**Calculated change in volume per atom and distance to the site's neighbours for point defects in crystals that contain silicon**

Using UPET 0.3.1 and PET-OMAD-S, the change in volume per atom and distance to the site's neighbours were calculated for 9 point defects in crystals that contain silicon, as listed in the table below.

\begin{tabular}{lrrrr}
\hline
crystal & crystal structure & defect & change in volume (\%) & mean distance to neighbours (Å) \\
\hline
Si2Ge5 & C2/m & 5\% Sb & 2.0 & 2.61 \\
Ti3MoSi4 & Pm & 25\% Sn & 9.3 & 2.71 \\
Si5Sn3 & R3m & 20\% P & -0.2 & 2.51 \\
SiSn & P3m1 & P-doped, cell of 24 atoms & -0.1 & 2.45 \\
CsSi & I4\_1/acd & Rb-doped, cell of 32 atoms & -0.5 & 3.78 \\
CoRuSi2 & P4/mmm & Ge-doped, cell of 32 atoms & 0.8 & 2.66 \\
Si4Sn & C2/m & 16.7\% Bi & 0.8 & 2.69 \\
SiGe & P-3m1 & 6.25\% Ga, −1.2\% biaxial strain in the (0001) plane & 0.3 & 2.37 \\
Si4GeSn3 & P3m1 & 16.7\% In & -0.1 & 2.59 \\
\hline
\end{tabular}

Knowing the change in volume per atom of a crystal in this table tells you little about its distance to the site's neighbours. The largest change in volume per atom belongs to Ti3MoSi4 with 25% Sn, and the smallest to Rb-doped CsSi.